Calculated net spin moment per atom, degree of spin polarisation near the Fermi level and density of states near the Fermi level for crystals that contain platinum

Calculated values of the net spin moment per atom, degree of spin polarisation near the Fermi level and density of states near the Fermi level for 6 crystals that contain platinum are collected in the table. The calculations used LDA in the unnamed plane-wave code. Structures were not relaxed with the method used here but earlier, with PBE. Mean atomic masses come straight from the formula, not from the calculations.

```
crystal            net moment per atom (μB)  degree of spin polarisation (%)  mean atomic mass (u)  DOS within 0.2 eV of the Fermi level (states/eV per atom)
Fe2PdPt (Pmmm)                          1.6                             48.7                103.30                                                        0.7
Mn5Pt2Re (P4/mmm)                       0.3                              9.7                106.38                                                        0.8
MnFe2Pt (Pmm2)                          2.2                              7.6                 90.43                                                        0.9
Co2PdPt (Pmmm)                          1.1                             70.6                104.84                                                        1.3
Ni2PdPt (Pmmm)                          0.5                             60.4                104.72                                                        1.6
Ni2Pt (I4/mmm)                          0.5                             67.0                104.16                                                        1.7
```

Looking at the net spin moment per atom column, the largest value belongs to MnFe2Pt (2.2 μB) and the smallest to Mn5Pt2Re (0.3 μB). In most cases, a crystal with a larger net spin moment per atom has a lower mean atomic mass. Co2PdPt goes against this tendency. Its net spin moment per atom is larger than that of Ni2Pt (1.1 μB against 0.5 μB), yet its mean atomic mass, 104.84 u, is higher than the 104.16 u of Ni2Pt.